### Crystals of two elements: elastic constant C44 and minimum optical phonon frequency

Calculations with SevenNet-0 in SevenNet provide the elastic constant C44 and minimum optical phonon frequency of the 10 crystals of two elements gathered in the table below.

```json
[
  {"crystal": "Pd2Si (P6_3/mmc)", "C44 (GPa)": 36, "min. optical phonon at Γ (cm⁻¹)": -86.2},
  {"crystal": "AgMo7 (Im-3m)", "C44 (GPa)": 31, "min. optical phonon at Γ (cm⁻¹)": -73.6},
  {"crystal": "MgAg (P3m1)", "C44 (GPa)": 19, "min. optical phonon at Γ (cm⁻¹)": 19.3},
  {"crystal": "Nb7Cu6 (R-3m)", "C44 (GPa)": 38, "min. optical phonon at Γ (cm⁻¹)": 63.5},
  {"crystal": "FeMo7 (Im-3m)", "C44 (GPa)": 7, "min. optical phonon at Γ (cm⁻¹)": 71.8},
  {"crystal": "TiAl12 (Im-3)", "C44 (GPa)": 23, "min. optical phonon at Γ (cm⁻¹)": 108.3},
  {"crystal": "Mg2Ag (I4/mmm)", "C44 (GPa)": 27, "min. optical phonon at Γ (cm⁻¹)": 143.2},
  {"crystal": "CoRh2 (fluorite)", "C44 (GPa)": 15, "min. optical phonon at Γ (cm⁻¹)": 151.3},
  {"crystal": "Al2Mo (I4/mmm)", "C44 (GPa)": 29, "min. optical phonon at Γ (cm⁻¹)": 170.3},
  {"crystal": "NbN (WC type)", "C44 (GPa)": 144, "min. optical phonon at Γ (cm⁻¹)": 475.5}
]
```

If one sets the minimum optical phonon frequency against the elastic constant C44, no consistent pattern emerges for these crystals. Among these crystals the minimum optical phonon frequency is highest for NbN, at 475.5 cm⁻¹, and lowest for Pd2Si, at -86.2 cm⁻¹. Following common practice, the table reports imaginary phonon frequencies as negative values, and each of these indicates that the structure, as given, is not stable.